### Distance to the site's neighbours and change in volume per atom for point defects in crystals that contain indium

The table lists 9 point defects in crystals that contain indium with their distance to the site's neighbours and change in volume per atom, calculated with PET-OMAD-S+D3(BJ) in UPET.

| crystal | crystal structure | defect | mean distance to neighbours (Å) | change in volume (%) |
|---|---|---|---|---|
| Al5In2Sb6As | Cm | Pb-doped, cell of 28 atoms | 2.8687 | 1.91 |
| InSb | I-4m2 | 12.5% Sn, +1% biaxial strain in the (001) plane | 2.8438 | 0.65 |
| Ga5InSb4As2 | P3m1 | Se-doped, cell of 36 atoms | 2.6076 | 0.62 |
| LiInO2 | P4/nmm | 12.5% Mg, +1.5% biaxial strain in the (001) plane | 1.9197 | 0.59 |
| GaInAs2 | Cm | Cd-doped, cell of 24 atoms | 2.5627 | −0.42 |
| Cs2InAgCl6 | Fm-3m | Mg-doped, cell of 40 atoms | 2.4844 | −0.95 |
| In2SbP | P-4m2 | Si-doped, cell of 32 atoms | 2.5356 | −1.54 |
| InAgS2 | I-42d | Zn-doped, cell of 32 atoms | 2.2985 | −1.90 |
| Al6InSb7 | R3m | 14.3% Si | 2.4882 | −3.27 |

The distance to the site's neighbours of Pb-doped Al5In2Sb6As, 2.8687 Å, is the largest distance to the site's neighbours in the table. At the other end stands LiInO2 with 12.5% Mg with 1.9197 Å. A larger change in volume per atom tends to go with a larger distance to the site's neighbours, though not in every case. Against the tendency, the distance to the site's neighbours of LiInO2 with 12.5% Mg is smaller than that of Si-doped In2SbP (1.9197 Å against 2.5356 Å), although LiInO2 with 12.5% Mg has the larger change in volume per atom (0.59 % against −1.54 %).